# Crystals of space group Pm-3m: calculated lattice parameter a and density

We report the lattice parameter a and density of 6 crystals of space group Pm-3m, calculated at the BLYP+D3(BJ) level with VASP. The mean atomic mass requires no calculation, as it is fixed by the chemical formula.

| crystal | mean atomic mass (u) | a (Å) | density (g/cm³) |
|---|---|---|---|
| LaRh3C | 92 | 4.233 | 10.1 |
| Mn3SnN | 60 | 3.856 | 8.6 |
| Mn3SnH | 57 | 3.826 | 8.4 |
| Sb | 122 | 3.079 | 6.9 |
| As | 75 | 2.722 | 6.2 |
| Ba | 137 | 3.849 | 4.0 |

In broad terms, the density tends to be higher where the lattice parameter a is larger. Ba and Sb run counter to this tendency. The lattice parameter a of Ba (3.849 Å) exceeds that of Sb (3.079 Å), whereas the density of Ba (4.0 g/cm³) is lower than that of Sb (6.9 g/cm³).